The band gap and effective electron mass in this table come from revPBE calculations in SIESTA and cover 11 crystals that contain oxygen. The crystal structures were relaxed with PBEsol before these calculations. I took the mean atomic mass straight from the formula, not from the calculations.

\begin{tabular}{lrrr}
\hline
crystal & band gap (eV) & electron mass (mₑ) & mean atomic mass (u) \\
\hline
GaCuC2O6 (R-3) & 0.7 & 0.9 & 25.33 \\
TaSbO4 (Cmmm) & 0.9 & 0.4 & 61.12 \\
NaYGe2O6 (P4/mmm) & 1.0 & 0.2 & 35.31 \\
BaSrTi2O6 (P4mm) & 1.8 & 0.6 & 41.67 \\
K2TaNbO6 (R3m) & 2.0 & 0.5 & 44.80 \\
BaTiO3 (R3m) & 2.3 & 0.9 & 46.64 \\
Zr3SiO8 (Pmm2) & 2.7 & 0.6 & 35.81 \\
LaYGa2O6 (P4/mmm) & 3.1 & 0.5 & 46.33 \\
YTaO4 (P2\_1) & 3.2 & 1.4 & 55.64 \\
ZrZnO3 (R3c) & 4.1 & 0.5 & 40.92 \\
MgSiO3 (C2/m) & 4.6 & 0.4 & 20.08 \\
\hline
\end{tabular}

Knowing the mean atomic mass of a crystal here tells you little about its band gap. The largest band gap in the table belongs to MgSiO3 (4.6 eV), the smallest to GaCuC2O6 (0.7 eV).